Calculations with PET-MAD-S 1.6 in UPET provided the density and mean nearest-neighbour distance for the 17 crystals of space group Cm that contain tin in the following table. No calculation is needed for the mean atomic mass, which is determined by the formula.

```
crystal     mean atomic mass (u)  density (g/cm³)  mean nearest-neighbour distance (Å)
Ge7SnC4                     56.3              5.9                               2.0059
Ge5Sn7                      99.5              5.5                               2.6329
Si5Sn3                      62.1              4.1                               2.4768
CdHgSn3Se5                 106.4              6.8                               2.8210
Si4Ge3Sn                    56.1              4.1                               2.4115
Cu4GeSnTe6                 100.9              6.0                               2.5873
SiSn7                      107.4              5.3                               2.7335
GeSn4C                      93.2              6.1                               2.3041
Hf2Sn2SeS7                  74.8              5.2                               2.5679
Si2Ge2SnPb                  87.9              5.6                               2.4899
Si4Ge3Sn3                   68.6              4.5                               2.4870
Ge7SnPb4                   121.3              6.7                               2.6313
Si7Sn                       39.4              3.0                               2.3853
Si6Ge3Sn2C                  53.0              4.2                               2.2838
MgCdSn3Se5                  88.8              5.8                               2.8080
GaSn11                     114.6              7.1                               2.9657
ZnGe2SnN4                   48.2              6.0                               1.8977
```

Crystals with a higher mean atomic mass mostly have a higher density as well. Compared with ZnGe2SnN4, Hf2Sn2SeS7 has the higher mean atomic mass (74.8 u against 48.2 u), but its density, 5.2 g/cm³, is lower than the 6.0 g/cm³ of ZnGe2SnN4. Although its atoms are heavier, Hf2Sn2SeS7 is the less dense of the two because they take up more room, 23.8 Å³ per atom against 13.4 Å³ for ZnGe2SnN4. The density ranges from 3.0 g/cm³ for Si7Sn to 7.1 g/cm³ for GaSn11.